**Volume per atom and Debye temperature of crystals that contain selenium**

For 8 crystals that contain selenium, the table gives the volume per atom and Debye temperature as obtained from PET-OMAD-S calculations carried out with UPET. The column with the mean atomic mass is taken from the formula of each crystal rather than computed.

| crystal | structure | mean atomic mass (u) | volume per atom (Å³) | elastic Debye temperature (K) |
|---|---|---|---|---|
| Cd4Se3S | P-43m | 90 | 27.3 | 182 |
| In2CuAgSe4 | I-4 | 90 | 25.6 | 187 |
| MgWSe4 | P2/c | 87 | 23.1 | 199 |
| CdCu2SnSe4 | Aem2 | 84 | 24.1 | 195 |
| Y2ZnSe4 | spinel | 80 | 26.1 | 234 |
| ZnCd4SeS4 | Cm | 72 | 24.1 | 226 |
| MgScSe2I | I-4m2 | 71 | 28.8 | 204 |
| ZnAl2Se4 | spinel | 62 | 21.0 | 328 |

Crystals with a higher Debye temperature tend to have a lower mean atomic mass, although the trend is not without exceptions. An exception is found in Y2ZnSe4 and MgScSe2I, where the crystal with the higher Debye temperature, Y2ZnSe4 (234 K against 204 K), has the higher mean atomic mass, 80 u against 71 u. The mean Debye temperature is 263 K for the 3 crystals that contain zinc and 193 K for all other crystals in the table. Of the crystals listed, ZnAl2Se4 has the highest Debye temperature, 328 K, and Cd4Se3S the lowest, 182 K.